## Calculated lattice parameter a, elastic constant C44 and bulk modulus for crystals with the fcc structure

Listed here are 8 crystals with the fcc structure together with their lattice parameter a, elastic constant C44 and bulk modulus, each obtained from a revTPSS calculation in VASP.

```
crystal	a (Å)	C44 (GPa)	bulk modulus (GPa)
Rh	3.7963	219.9	298.8
Ti	4.0758	66.8	116.9
Y	5.0247	34.8	40.1
La	5.1712	22.1	27.4
Ir	3.8325	293.1	391.6
Ni	3.4604	160.7	242.9
Cu	3.5513	106.6	178.1
Au	4.0852	45.3	176.3
```

The elastic constant C44 ranges from 22.1 GPa for La to 293.1 GPa for Ir. Crystals with a higher bulk modulus tend to have a higher elastic constant C44 as well, though the trend is not strict. Compare Au with Ti. The former has the higher bulk modulus, 176.3 GPa against 116.9 GPa, but its elastic constant C44 is lower, 45.3 GPa against 66.8 GPa.